**Computed work function, density of states near the Fermi level and surface energy for films with (11-20) faces that contain nitrogen**

Here we have 16 films with (11-20) faces that contain nitrogen, and for each one the table lists the work function, density of states near the Fermi level and surface energy, all calculated with PBE in SIESTA 5.4.2.

| crystal | crystal structure | film | work function (eV) | DOS within 0.2 eV of the Fermi level (states/eV per atom) | surface energy (J/m²) |
|---|---|---|---|---|---|
| Ti4C3N(11-20) | R-3m | 6.1 Å | 3.143 | 0.5 | 3.46 |
| TaVN2(11-20) | P-6m2 | 8.6 Å | 3.905 | 0.6 | 3.10 |
| ZrHf3CN3(11-20) | R3m | 6.5 Å | 2.880 | 0.5 | 3.05 |
| VN(11-20) | P6_3/mmc | 4.1 Å | 3.616 | 0.9 | 3.01 |
| NbVN2(11-20) | P-6m2 | 8.6 Å | 3.675 | 0.6 | 2.94 |
| TaMoCN(11-20) | P3m1 | 7.3 Å | 3.655 | 0.4 | 2.73 |
| HfMoCN(11-20) | P3m1 | 9.0 Å | 3.627 | 0.6 | 2.67 |
| TaWN2(11-20) | P-6m2 | 4.4 Å | 3.757 | 0.8 | 2.58 |
| HfNbN2(11-20) | P-6m2 | 7.6 Å | 3.507 | 0.6 | 2.48 |
| HfWN2(11-20) | P-6m2 | 8.8 Å | 3.813 | 0.5 | 2.47 |
| TaFeN2(11-20) | P-6m2 | 4.4 Å | 3.654 | 0.6 | 2.11 |
| MoN(11-20) | WC type | 10.1 Å | 4.043 | 0.6 | 2.01 |
| Zr3MoN4(11-20) | P-6m2 | 7.8 Å | 3.100 | 0.6 | 1.90 |
| AlWN2(11-20) | P3m1 | 4.5 Å | 3.293 | 0.2 | 1.64 |
| Nb3VC2N2(11-20) | P-6m2 | 5.4 Å | 3.127 | 0.5 | 1.63 |
| ZnSnN2(11-20) | P-6m2 | 5.5 Å | 4.499 | 0.3 | 0.95 |

Knowing the density of states near the Fermi level of one of these crystals wouldn't let us guess its work function with any confidence. Here's one grouping: 5 crystals that contain carbon, with a mean work function of 3.286 eV, and the others, with a mean of 3.715 eV.